Surface energy, mean nearest-neighbour distance, density of states near the Fermi level and band gap of films that contain magnesium

This section reports calculated surface energy, mean nearest-neighbour distance, density of states near the Fermi level and band gap for 13 films that contain magnesium. All values come from PBEsol calculations carried out in the unnamed code.

```
crystal           crystal structure    film  surface energy (J/m²)  mean nearest-neighbour distance (Å)  DOS within 0.2 eV of the Fermi level (states/eV per atom)  band gap (eV)
Mg2ZnSi2(001)                  P2/c  10.0 Å                    0.8                               2.5646                                                      0.156            0.0
Mg3RuC4(100)                   Immm   8.5 Å                    1.4                               1.7987                                                      0.368            0.0
MgNbPt2(110)                 P4/mmm  10.1 Å                    2.2                               2.7383                                                      0.606            0.0
MgB2(10-11)                  P6/mmm  10.6 Å                    2.0                               1.9352                                                      0.268            0.0
MgSc2N(11-20)              P6_3/mmc   4.8 Å                    1.5                               2.3229                                                      1.243            0.0
MgAl5(010)                     C2/m   7.3 Å                    1.0                               2.7900                                                      0.481            0.0
MgNi2Sn(110)                Heusler   6.5 Å                    1.2                               2.5545                                                      0.601            0.0
MgMnMo2N4(11-20)              P-3m1   4.3 Å                    3.0                               1.9665                                                      0.566            0.0
MgSi(010)                       P-1  11.5 Å                    0.8                               2.5663                                                      0.257            0.0
Mg2Sc6O(111)                  Fm-3m  20.8 Å                    1.3                               2.4136                                                      1.098            0.0
MgNi2P(100)                    Pnma   9.6 Å                    1.6                               2.2984                                                      0.411            0.0
MgHg2(001)                     C2/m   6.8 Å                    0.7                               3.0156                                                      0.420            0.0
MgTi(110)                 CsCl type  14.1 Å                    1.2                               2.7652                                                      1.387            0.0
```

Taken as a whole, the table suggests that a smaller mean nearest-neighbour distance usually accompanies a higher surface energy. An exception is MgNbPt2(110) compared with Mg3RuC4(100): although the surface energy of MgNbPt2(110) is higher (2.2 J/m² against 1.4 J/m²), its mean nearest-neighbour distance is larger (2.7383 Å against 1.7987 Å). Of the crystals listed, MgHg2(001) has the largest mean nearest-neighbour distance, at 3.0156 Å, and Mg3RuC4(100) the smallest mean nearest-neighbour distance, at 1.7987 Å.